For this table we took 10 films with (010) faces that contain phosphorus and ran r2SCAN calculations in the unnamed code to get their surface energy and band gap.

| crystal | crystal structure | film | surface energy (J/m²) | band gap (eV) |
|---|---|---|---|---|
| GaAlP2(010) | Pmc2_1 | 13.3 Å | 0.94 | 1.9 |
| AlInP2(010) | Pmc2_1 | 13.8 Å | 0.73 | 1.7 |
| Al2In2PN3(010) | Cm | 7.0 Å | 1.06 | 1.4 |
| Ga2InAsP2(010) | Imm2 | 18.0 Å | 0.86 | 0.9 |
| ZnSnAsP(010) | Cc | 12.2 Å | 0.73 | 0.8 |
| CoP2(010) | P2_1/c | 11.1 Å | 1.78 | 0.2 |
| Pd3P(010) | Pnma | 11.1 Å | 1.33 | 0.0 |
| TaNbP2(010) | Pc | 4.7 Å | 2.11 | 0.0 |
| Nb2As3P(010) | Cm | 5.0 Å | 1.69 | 0.0 |
| WP2(010) | Cmc2_1 | 11.1 Å | 1.54 | 0.0 |

We saw band gap run against surface energy in the main, so that a higher surface energy usually went with a smaller band gap. GaAlP2(010) and ZnSnAsP(010) were among the cases that broke the trend. With 0.94 J/m², GaAlP2(010) had a surface energy that was higher than the 0.73 J/m² of ZnSnAsP(010), and still its band gap of 1.9 eV was larger than the 0.8 eV of ZnSnAsP(010).